The table lists the distance to the site's neighbours and change in volume per atom of 9 point defects in crystals that contain calcium, calculated with CHGNet 0.3.0 in the chgnet package.

```
crystal,crystal structure,defect,mean distance to neighbours (Å),change in volume (%)
Ca3SnO,Pm-3m,"Sb-doped, cell of 40 atoms",3.43,-0.7
Ca4Te3Se,Pm-3m,"Pb-doped, cell of 32 atoms",3.24,0.9
CaSi2,R-3m,"Sr-doped, cell of 24 atoms",3.13,1.1
CaZnO2,P3m1,16.7% Cl,2.60,10.7
CaPd2Ge2,I4/mmm,25% Ga,2.55,0.3
CaF2,fluorite,"La-doped, cell of 24 atoms",2.44,3.8
CaTiO3,Pnma,"S-doped, cell of 40 atoms",2.32,4.8
CaTa4O11,P6_322,"Hf-doped, cell of 32 atoms",2.08,0.9
CaGaGeH,P3m1,"Si-doped, cell of 36 atoms",1.55,-0.2
```

- Sb-doped Ca3SnO has the largest distance to the site's neighbours in the table, at 3.43 Å, while Si-doped CaGaGeH has the smallest, at 1.55 Å.
- The distance to the site's neighbours and the change in volume per atom do not appear to be related in any consistent way here.
- With nearly identical distance to the site's neighbours (2.60 Å for CaZnO2 with 16.7% Cl, 2.55 Å for CaPd2Ge2 with 25% Ga), the two crystals still show a clear difference in change in volume per atom: 10.7 % and 0.3 % respectively.